Calculations with B3LYP, carried out in the unnamed plane-wave code, give the minimum direct gaps of the 8 crystals that contain sodium listed below. The crystal structures had been relaxed beforehand with PBE. The mean atomic mass follows from the chemical formula alone and is not a result of the calculations.

```
crystal               minimum direct gap (eV)  mean atomic mass (u)
NaTa3Zn2O10 (P4/mmm)                      2.4                  53.5
Na2O (antifluorite)                       3.7                  20.7
NaMg2Ta3O10 (P4/mmm)                      4.1                  48.4
Ba2NaTa3O10 (P4/mmm)                      4.2                  62.5
NaSr2Ta3O10 (P4/mmm)                      4.3                  56.3
NaCa2Ta3O10 (P4/mmm)                      4.4                  50.4
Na2MoO4 (Cmcm)                            6.3                  29.4
Na2WO4 (Cmcm)                             6.5                  42.0
```

Here, mean atomic mass and minimum direct gap vary without any clear connection between them. No single direction holds for the minimum direct gap along NaMg2Ta3O10 4.1 eV, NaCa2Ta3O10 4.4 eV, NaSr2Ta3O10 4.3 eV, although only one element changes down its group.